Below you will find 7 crystals of space group P6_3/mmc that contain sulfur. Their band gaps were computed with PBE in CP2K 2026.2. We did not relax the structures with the same method. They had already been relaxed with r2SCAN. Unlike the other columns, the mean atomic mass is taken from the formula and not from the calculations.

```
crystal,mean atomic mass (u),band gap (eV)
TaPbS2,113.1,0.0
PbSbS2,98.3,0.0
NbPbS2,91.1,0.0
Cs3CuS,98.9,1.6
Cs3AgS,107.7,1.7
Cs3AuS,125.6,1.8
CsLiS,57.3,2.2
```

We do not see any clear link between band gap and mean atomic mass for these crystals. Taking only the 3 crystals that contain lead, the mean band gap comes to 0.0 eV. The rest of the table gives 1.8 eV.